### Substitution energy and change in volume per atom of gold-doped crystals that contain copper

Using r2SCAN+rVV10 in the unnamed plane-wave code, we obtained the substitution energy and change in volume per atom of 9 gold-doped crystals that contain copper. The table shows them.

```
crystal,crystal structure,defect,substitution energy (eV),change in volume (%)
Cu2ZnSnSe4,I-42m,"Au-doped, cell of 32 atoms",0.9,1.45
Cu4Pd,C2/m,"Au-doped, cell of 30 atoms",0.3,0.75
InCuSe2,I-42d,"Au-doped, cell of 32 atoms",2.0,-1.10
NiCu,P4/mmm,"Au-doped, cell of 32 atoms",0.3,1.88
CuPt7,Fm-3m,"Au-doped, cell of 32 atoms",0.5,0.47
Al3NiCuPt,R3m,"Au-doped, cell of 24 atoms",-0.1,2.21
ZnCu2SiTe4,I-42m,"Au-doped, cell of 32 atoms",1.0,0.20
AlCuPt2,P4/mmm,"Au-doped, cell of 32 atoms",0.9,1.54
CuSn,NiAs type,"Au-doped, cell of 32 atoms",-0.2,1.52
```

The highest substitution energy in the table belongs to Au-doped InCuSe2 (2.0 eV). The lowest substitution energy belongs to Au-doped CuSn (-0.2 eV). Change in volume per atom and substitution energy mostly run in opposite directions. A larger change in volume per atom usually comes with a lower substitution energy.

Au-doped AlCuPt2 and Au-doped Cu4Pd go against this trend. The change in volume per atom of Au-doped AlCuPt2 is larger (1.54 % against 0.75 %). Yet its substitution energy is higher: 0.9 eV against 0.3 eV. Au-doped NiCu and Au-doped CuSn also break the trend. Au-doped NiCu has the larger change in volume per atom (1.88 % vs. 1.52 %), yet its substitution energy is higher than that of Au-doped CuSn (0.3 eV vs. -0.2 eV). With similar changes in volume per atom of 1.54 % and 1.52 %, Au-doped AlCuPt2 and Au-doped CuSn still differ in substitution energy, at 0.9 eV and -0.2 eV.